**Calculated mean nearest-neighbour distance, estimated Vickers hardness and elastic constant C33 of crystals of space group R3m**

Included here are 10 crystals of space group R3m, each with its mean nearest-neighbour distance, estimated Vickers hardness and elastic constant C33. The calculations were carried out in MACE 0.3.16 at the MACE-MPA-0 level.

```
crystal      mean nearest-neighbour distance (Å)  estimated Vickers hardness (GPa)  C33 (GPa)
Al6InSb5P2                                 2.574                                 4      107.3
AlInAs2                                    2.519                                 4      117.3
Al2In3As3P2                                2.511                                 4      119.3
Ga4BSb2As3                                 2.437                                 5      122.7
AlGa4As5                                   2.481                                 5      129.8
Ga5As4P                                    2.452                                 6      132.8
Si3Ge5C2                                   2.163                                 5      140.4
Ga5AsP3N                                   2.267                                 5      157.7
Al3Ga2AsP4                                 2.385                                 6      162.0
GaBP2                                      2.077                                 7      228.8
```

As a rule, though not without exception, a larger mean nearest-neighbour distance is accompanied by a lower elastic constant C33 in this set. Al3Ga2AsP4 and Si3Ge5C2 go against this tendency. The mean nearest-neighbour distance of Al3Ga2AsP4 is larger (2.385 Å compared with 2.163 Å), but its elastic constant C33, at 162.0 GPa, is higher than the 140.4 GPa of Si3Ge5C2. Of the crystals listed, Al6InSb5P2 has the lowest elastic constant C33 (107.3 GPa) and GaBP2 the highest (228.8 GPa).